## Formation energy and lattice parameter c of crystals of space group Cmm2 that contain nitrogen

This table gives calculated formation energy and lattice parameter c for 8 crystals of space group Cmm2 that contain nitrogen. The calculations used rev-vdW-DF2 and were run in VASP 6.6.1.

```
crystal  formation energy (eV/atom)  c (Å)
ScB7N8                      −1.0236   4.55
AlBN2                       −0.9098   4.98
InB7N8                      −0.8156   4.58
ScBN2                       −0.6506   5.52
B7SbN8                      −0.6256   4.59
Ga7InN8                     −0.2750   5.83
InBN2                        0.0336   5.51
BSbN2                        0.2406   5.87
```

Crystals with a larger lattice parameter c tend to have a higher formation energy as well. AlBN2 and InB7N8 go against this. AlBN2 has the larger lattice parameter c (4.98 Å against 4.58 Å), yet its formation energy is lower (−0.9098 eV/atom against −0.8156 eV/atom). The lattice parameter c of ScBN2 (5.52 Å) is close to that of InBN2 (5.51 Å). Their formation energy, however, differs clearly, at −0.6506 eV/atom against 0.0336 eV/atom. By lattice parameter c, BSbN2 comes out on top with 5.87 Å and ScB7N8 at the bottom with 4.55 Å.